### A comparison of gap between filled and empty levels and maximum atomic spin moment across point defects in crystals that contain oxygen

Listed below are 7 point defects in crystals that contain oxygen, each with its gap between filled and empty levels and maximum atomic spin moment, all calculated with r2SCAN as implemented in VASP 6.6.1.

```
crystal    crystal structure                                      defect  gap between filled and empty levels (eV)  max. spin moment of an atom (μB)
WO3                   P4/ncc                  Sc-doped, cell of 32 atoms                                       0.0                               1.1
Na7Al3O8                 P-1  Na vacancy (site 7 of 7), cell of 35 atoms                                       0.0                               0.2
MgZn2O3               P6_3mc                Mg vacancy, cell of 47 atoms                                       0.0                               0.4
MgCr2O4               spinel         Mg-on-Cr antisite, cell of 28 atoms                                       0.0                               2.9
Sr2ZnMoO6               I4/m                   V-doped, cell of 40 atoms                                       0.0                               0.1
ScAlO3                   R3c                                    12.5% Pb                                       0.5                               0.3
Sc2AlInO6                 R3                  Cd-doped, cell of 40 atoms                                       0.0                               0.1
```

A mean maximum atomic spin moment of 0.2 μB is found for the 3 crystals that contain aluminium, as against 1.1 μB for the rest of the table. The gap between filled and empty levels and the maximum atomic spin moment show no discernible correlation here.